All entries in the table below, the estimated Vickers hardness, Poisson's ratio and effective electron mass of 10 crystals that contain phosphorus, are results of calculations with PBEsol performed in the unnamed plane-wave code.

```
crystal     structure  estimated Vickers hardness (GPa)  Poisson's ratio  electron mass (mₑ)
AlIn4As2P3        R3m                                 5           0.2913               0.038
GaIn2P3          P3m1                                 6           0.2798               0.068
Al4SbAsP2       I-42m                                 6           0.2736               0.269
Al2GaIn2P5        R3m                                 6           0.2790               0.133
Al2AsP            R3m                                 6           0.2724               0.318
Al5GaAs3P3       P3m1                                 7           0.2674               0.331
Ga6SbAsP4          Cm                                 7           0.2428               0.087
AlGa4P5           R3m                                 8           0.2493               0.393
Ga5AsP3N         Imm2                                 8           0.2551               0.074
GaBP2              Cm                                13           0.2078               0.309
```

- Crystals with a higher Poisson's ratio mostly show a lower estimated Vickers hardness, even if a few do not follow this pattern.
- The tendency breaks down for Ga5AsP3N and Ga6SbAsP4: Ga5AsP3N has the higher Poisson's ratio of the two (0.2551 against 0.2428), yet its estimated Vickers hardness (8 GPa) is higher than that of Ga6SbAsP4 (7 GPa).
- A useful split is between the 3 crystals that contain indium and the others. The mean Poisson's ratio is 0.2834 for the former and 0.2526 for the latter.
- In this set, no crystal exceeds AlIn4As2P3 in Poisson's ratio (0.2913), and none falls below GaBP2 (0.2078).